# Crystals that contain magnesium, calculated mean nearest-neighbour distance, elastic constant C13 and heat capacity at 300 K

The mean nearest-neighbour distance, elastic constant C13 and heat capacity at 300 K below were calculated for 6 crystals that contain magnesium with PET-OMAD-S, using UPET.

| crystal | mean nearest-neighbour distance (Å) | C13 (GPa) | isobaric heat capacity at 300 K (J/(K·mol of atoms)) |
|---|---|---|---|
| MgGeN2 (R3m) | 1.8772 | 61.0 | 17.69 |
| MgZnSe2 (R3m) | 2.4716 | 34.5 | 23.42 |
| MgCdSe2 (R3m) | 2.5929 | 36.2 | 23.65 |
| Mg2ZnTe3 (I-4m2) | 2.7156 | 32.7 | 23.74 |
| MgCd2Te2S (I-4m2) | 2.6677 | 37.8 | 23.76 |
| MgCd2Te3 (I-4m2) | 2.7995 | 33.5 | 24.16 |

As mean nearest-neighbour distance rises, elastic constant C13 mostly falls. Compare MgCd2Te2S with MgZnSe2. With 2.6677 Å, MgCd2Te2S has the larger mean nearest-neighbour distance (against 2.4716 Å), yet its elastic constant C13 of 37.8 GPa is higher than the 34.5 GPa of MgZnSe2. Mean elastic constant C13: 34.7 GPa for the 3 crystals that contain tellurium, 43.9 GPa for the rest.